I ran LAK calculations in VASP 6.6.1 for 6 crystals of space group I-4m2, and the table collects the resulting density of states near the Fermi level and Fermi velocity. The mean atomic mass is not a result of the calculations. I read it off the formula.

| crystal | DOS within 0.2 eV of the Fermi level (states/eV per atom) | mean atomic mass (u) | mean Fermi velocity (×10⁵ m/s) |
|---|---|---|---|
| TaGe | 0.5 | 126.79 | 6.94 |
| GeSn | 0.4 | 95.67 | 12.31 |
| SiSn | 0.4 | 73.40 | 12.76 |
| SiGe | 0.3 | 50.36 | 13.75 |
| GaSi | 0.4 | 48.90 | 11.69 |
| TiSi | 0.3 | 37.98 | 4.12 |

The Fermi velocities range from 4.12 ×10⁵ m/s for TiSi up to 13.75 ×10⁵ m/s for SiGe. Here the mean atomic mass and the Fermi velocity appear to go their own ways.